Point defects in crystals that contain niobium compared by change in volume per atom and distance to the site's neighbours

The change in volume per atom and distance to the site's neighbours of 11 point defects in crystals that contain niobium were calculated with UPET 0.3.1 at the PET-OMAD-S level and are collected in the table.

| crystal | crystal structure | defect | change in volume (%) | mean distance to neighbours (Å) |
|---|---|---|---|---|
| TaNbN2 | P-6 | 16.7% W | −0.4 | 2.00 |
| Li2NbOsO6 | R3 | Pt-doped, cell of 40 atoms | 1.8 | 2.04 |
| NbSiC2 | P6_3mc | Sc-doped, cell of 32 atoms | 0.7 | 2.15 |
| Hf4NbN5 | R-3m | 8.33% Ta | −0.5 | 2.25 |
| NbN | WC type | 12.5% Sn, +0.75% biaxial strain in the (0001) plane | 1.8 | 2.36 |
| NbAl3Pt2 | Pmc2_1 | Cu-doped, cell of 24 atoms | −0.6 | 2.73 |
| TiNbSi2 | Immm | Mo-doped, cell of 32 atoms | −0.7 | 2.75 |
| TiNbSiGe | Pmmm | 12.5% Ta | 0.0 | 2.83 |
| Nb3Ga | Pm-3n | 12.5% Al | 0.2 | 2.87 |
| Nb3Pb | Pm-3n | Ag-doped, cell of 32 atoms | −0.8 | 2.91 |
| Nb6AlSb | Pm-3 | 25% Pb | 1.1 | 2.98 |

Across these crystals, the change in volume per atom shows no clear trend with the distance to the site's neighbours.